**Computed lattice parameter a, bulk modulus and elastic constant C11 for crystals of space group P3m1**

The table lists the lattice parameter a, bulk modulus and elastic constant C11 of 10 crystals of space group P3m1, calculated with vdW-DF-cx in SIESTA. Not all of these crystals are known to be synthesisable, and calculations alone cannot settle the question. Some exist only on paper.

| crystal | a (Å) | bulk modulus (GPa) | C11 (GPa) |
|---|---|---|---|
| MgZnSe2 | 4.14 | 51 | 76.80 |
| Cd2HgSeS2 | 4.24 | 55 | 77.04 |
| ZnCdSe2 | 4.17 | 57 | 78.64 |
| CdHgSeS | 4.25 | 63 | 84.75 |
| CdZnS2 | 3.97 | 68 | 93.33 |
| CdSn2Se2S | 4.15 | 62 | 96.69 |
| SnSeS | 3.80 | 35 | 108.06 |
| Al3SbAs2 | 4.16 | 63 | 115.83 |
| Zn2IN | 3.63 | 52 | 135.19 |
| ZnSiN2 | 3.06 | 177 | 313.15 |

A larger lattice parameter a mostly goes with a lower elastic constant C11. The trend does not hold for CdHgSeS and MgZnSe2. Although the lattice parameter a of CdHgSeS is larger (4.25 Å versus 4.14 Å), its elastic constant C11, 84.75 GPa, is higher than that of MgZnSe2, 76.80 GPa. Among these crystals, the elastic constant C11 of ZnSiN2 is highest, at 313.15 GPa. That of MgZnSe2 is lowest, at 76.80 GPa.